The table below lists the minimum direct gaps I have calculated so far for 8 crystals of space group I4mm, using GLLB-SC in GPAW. Before these calculations, the structures had been relaxed with r2SCAN. Unlike the other columns, the mean atomic mass needs no calculation beyond the formula.

| crystal | minimum direct gap (eV) | mean atomic mass (u) |
|---|---|---|
| Hg2ICl | 3.5 | 140.88 |
| Hg2IF | 3.6 | 136.77 |
| Na4Ag4Te2SeS | 1.2 | 74.14 |
| HfTiPb2O6 | 4.3 | 73.68 |
| W3MoO12 | 1.8 | 52.47 |
| YScInN3 | 2.3 | 48.45 |
| TiWO5 | 2.4 | 44.53 |
| BaSrTi2O6 | 3.8 | 41.67 |

I looked for a trend between minimum direct gap and mean atomic mass but found none that is clear in these data. HfTiPb2O6 comes out with the largest minimum direct gap in the table, 4.3 eV, while the smallest minimum direct gap, 1.2 eV, belongs to Na4Ag4Te2SeS. For the 3 entries that contain titanium, I get a mean minimum direct gap of 3.5 eV. The other crystals give a mean of 2.5 eV.